Point defects in crystals that contain tin: maximum shift of a host atom and outward shift of the neighbours

11 point defects in crystals that contain tin listed. Their maximum shift of a host atom and outward shift of the neighbours were calculated with MACE-MPA-0, run in MACE.

| crystal | crystal structure | defect | max. shift of a host atom (Å) | mean outward shift of neighbours (Å) |
|---|---|---|---|---|
| Cd2SnS3 | P-3m1 | Cd-on-Sn antisite, cell of 24 atoms | 0.08 | -0.078 |
| Co3Sn2S2 | R-3m | S vacancy, cell of 27 atoms | 0.22 | 0.021 |
| Hf2SiSnO8 | Cmm2 | O vacancy (site 2 of 4), cell of 23 atoms | 0.74 | -0.096 |
| BaSnO3 | cubic perovskite | Sn vacancy, cell of 39 atoms | 0.10 | 0.090 |
| Si5SnC6 | P3m1 | Si vacancy (site 3 of 5), cell of 35 atoms | 0.31 | 0.288 |
| Sn2SeS3 | Imm2 | Sn vacancy (next to 4 S and 2 Se), cell of 23 atoms | 1.02 | 0.062 |
| SiGeSn2C4 | P-4m2 | Si-on-Ge antisite, cell of 32 atoms | 0.07 | -0.074 |
| SnS2 | – | S-on-Sn antisite, sheet, cell of 36 atoms | 0.16 | -0.152 |
| Hf2GeSnO8 | Cmm2 | Hf vacancy (site 2 of 2), cell of 23 atoms | 0.15 | 0.108 |
| GeSnO4 | P-42_1m | Sn vacancy, cell of 23 atoms | 0.08 | 0.064 |
| SiGe3Sn2N8 | R3m | Ge vacancy, cell of 27 atoms | 0.64 | 0.209 |

Largest value of outward shift of the neighbours is for the Si vacancy in Si5SnC6 (0.288 Å). Smallest is for the S-on-Sn antisite in SnS2 (-0.152 Å). Maximum shift of a host atom and outward shift of the neighbours do not follow each other here in any clear way. Mean outward shift of the neighbours for the 4 crystals that contain sulfur: -0.037 Å. For the rest: 0.084 Å.